### Band gap on the k-point mesh and maximum atomic spin moment of crystals of space group Ima2

For this exercise I calculated the band gap on the k-point mesh and maximum atomic spin moment of 13 crystals of space group Ima2 with r2SCAN, running VASP, and collected the results in the table below. The crystal structures come from an earlier relaxation with PBE+U. Gaps under 0.1 eV are given as zero. Only the mean atomic mass is not a calculated result here. The formula determines it. These results do not show that every crystal here can be made, and a few exist only on paper.

```
crystal,gap on the k-point mesh (eV),mean atomic mass (u),max. spin moment of an atom (μB)
Na2ScMnF7,3.00,25,4.61
Li2CrCdF7,2.91,28,2.86
Li2MgFeF7,2.75,21,4.31
Sr2ScFeO5,2.35,40,3.90
Sr2LuFeO5,2.30,54,3.92
MgV2CdO7,1.64,32,0.00
Li2CrHgF7,1.46,36,2.85
Ca2GaCoO5,0.46,32,2.88
Sr2InNiO5,0.00,48,1.23
Ca2InNiO5,0.00,37,1.08
MnNiPb2O5,0.00,68,3.55
Ni2SnPbO7,0.00,50,1.08
Sr2GaNiO5,0.00,43,1.25
```

A higher mean atomic mass tends to come with a smaller band gap on the k-point mesh here, although the pattern is not strict. There are exceptions, such as Sr2LuFeO5 and Ca2InNiO5: Sr2LuFeO5 has the higher mean atomic mass (54 u against 37 u), yet its band gap on the k-point mesh is larger (2.30 eV against 0.00 eV). I split the table into the 5 crystals that contain nickel and the remaining ones. Their mean band gaps on the k-point mesh are 0.00 eV and 2.11 eV.